## Results for crystals of space group C2/m that contain chlorine, density, volume per atom, formation energy and band gap

I calculated the density, volume per atom, formation energy and band gap of 6 crystals of space group C2/m that contain chlorine with r2SCAN+D3(BJ) in the unnamed plane-wave code. The results are in the table.

```
crystal      density (g/cm³)  volume per atom (Å³)  formation energy (eV/atom)  band gap (eV)
Hg3Sb2S2Cl8              5.0                26.587                       −0.85           3.10
MgCdCl4                  3.3                23.508                       −1.81           4.65
CdHgCl4                  5.0                25.251                       −1.11           2.84
ZnCdCl4                  3.9                22.905                       −1.39           4.40
CuCl2                    3.5                21.360                       −0.76           0.68
Hg3Bi2S2Cl8              5.7                26.665                       −0.94           3.40
```

The volume per atom ranges from 21.360 Å³ for CuCl2 to 26.665 Å³ for Hg3Bi2S2Cl8. On the whole, the volume per atom is larger where the density is higher. Not every pair follows the tendency. ZnCdCl4 has a higher density than MgCdCl4 (3.9 g/cm³ against 3.3 g/cm³), yet its volume per atom of 22.905 Å³ is smaller than the 23.508 Å³ of MgCdCl4. Dividing the mean atomic mass (in u) by the volume per atom (in Å³) and multiplying by 1.6605 gives the density in g/cm³. The 3 crystals that contain mercury have a mean volume per atom of 26.168 Å³. For the others the mean is 22.591 Å³.